For 9 crystals with the fluorite structure, the mean nearest-neighbour distance and Fermi velocity were calculated with r2SCAN+rVV10 in VASP and are given below. Mean atomic masses are taken from the chemical formula, not calculated.

| crystal | mean atomic mass (u) | mean nearest-neighbour distance (Å) | mean Fermi velocity (×10⁵ m/s) |
|---|---|---|---|
| CO2 | 15 | 1.93 | 4.2 |
| NiO2 | 30 | 2.01 | 2.7 |
| CoSi2 | 38 | 2.30 | 7.9 |
| VO2 | 28 | 2.04 | 1.5 |
| CuN2 | 31 | 2.05 | 6.9 |
| NiW2 | 142 | 2.48 | 4.0 |
| CrSi2 | 36 | 2.46 | 7.4 |
| NiSi2 | 38 | 2.33 | 6.7 |
| PtW2 | 188 | 2.62 | 4.3 |

Across the table, mean atomic mass and mean nearest-neighbour distance largely rise together. Compare CoSi2 and CrSi2: mean atomic mass 38 u and 36 u, mean nearest-neighbour distance 2.30 Å and 2.46 Å. Despite the higher mean atomic mass, CoSi2 has the smaller mean nearest-neighbour distance. In the table, CO2 has the smallest mean nearest-neighbour distance, 1.93 Å, and PtW2 the largest, 2.62 Å.